## Young's modulus and elastic constant C44 for a set of crystals of three elements

The table below lists the Young's modulus and elastic constant C44 of 11 crystals of three elements, calculated with LDA in CP2K. Unlike the other columns, the mean atomic mass is simply worked out from the formula.

| crystal | mean atomic mass (u) | Young's modulus (GPa) | C44 (GPa) |
|---|---|---|---|
| CsKS (half-Heusler) | 68.02 | 14.2 | 3.3 |
| SnSeS (P-3m1) | 76.58 | 58.5 | 12.7 |
| ScSbSe3 (R3m) | 80.73 | 67.6 | 23.4 |
| TiSn3S8 (R-3m) | 55.04 | 71.5 | 28.2 |
| InAlSb2 (P-4m2) | 96.33 | 68.9 | 34.5 |
| InBP2 (R3m) | 46.89 | 114.2 | 43.0 |
| MgSiP2 (I-42d) | 28.58 | 92.8 | 53.7 |
| Al2PN (P-4m2) | 24.74 | 173.1 | 79.6 |
| B2AsN (P3m1) | 27.64 | 339.2 | 132.2 |
| GaAlN2 (R-3m) | 31.18 | 456.4 | 157.5 |
| MoSiGe (I4mm) | 65.55 | 404.4 | 183.5 |

At the top of the range in elastic constant C44 sits MoSiGe with 183.5 GPa, and at the bottom CsKS with 3.3 GPa. As a rule, the elastic constant C44 tends to be higher where the Young's modulus is higher. Compare TiSn3S8 and InAlSb2: TiSn3S8 has a higher Young's modulus, 71.5 GPa against 68.9 GPa, and still its elastic constant C44 of 28.2 GPa is lower than the 34.5 GPa of InAlSb2. If we take only the 3 crystals that contain nitrogen, the mean elastic constant C44 is 123.1 GPa, compared with 47.8 GPa for the remaining ones.